**Elastic constant C12 and volume per atom for crystals of space group I4mm**

For each of 16 crystals of space group I4mm, the table gives elastic constant C12 and volume per atom. These are PET-OMAD-S results obtained with UPET.

| crystal | C12 (GPa) | volume per atom (Å³) |
|---|---|---|
| ZrHfTiN3 | 213.22 | 10.927 |
| Zr2Hf2TiN5 | 211.85 | 11.190 |
| Zr2NbCN2 | 212.73 | 11.626 |
| ZrHf2C2N | 171.42 | 12.097 |
| AlCuRu | 174.56 | 12.765 |
| ZrW3Si7Ge | 54.54 | 14.173 |
| ZrTi3Ge2 | 117.70 | 16.752 |
| CaIrSi3 | 89.93 | 17.100 |
| CuAgSn | 91.73 | 17.312 |
| LaIrSi3 | 96.71 | 17.672 |
| Cu2AgAuSn2 | 73.43 | 17.677 |
| SrCuGe3 | 61.97 | 19.535 |
| AlIn6As2P5 | 70.38 | 20.843 |
| SrMg2InGe | 25.50 | 24.939 |
| SrMg2AlIn | 37.67 | 26.130 |
| WSnS5 | 75.70 | 29.420 |

WSnS5 has the largest volume per atom in the table (29.420 Å³), ZrHfTiN3 the smallest (10.927 Å³). As a tendency, volume per atom is smaller in crystals whose elastic constant C12 is higher.

Against the tendency: elastic constant C12 96.71 GPa for LaIrSi3 and 54.54 GPa for ZrW3Si7Ge, volume per atom 17.672 Å³ and 14.173 Å³. The volume per atom of LaIrSi3 is thus larger despite its higher elastic constant C12. Likewise, WSnS5 has a higher elastic constant C12 than SrCuGe3 (75.70 GPa against 61.97 GPa) and still a larger volume per atom (29.420 Å³ against 19.535 Å³).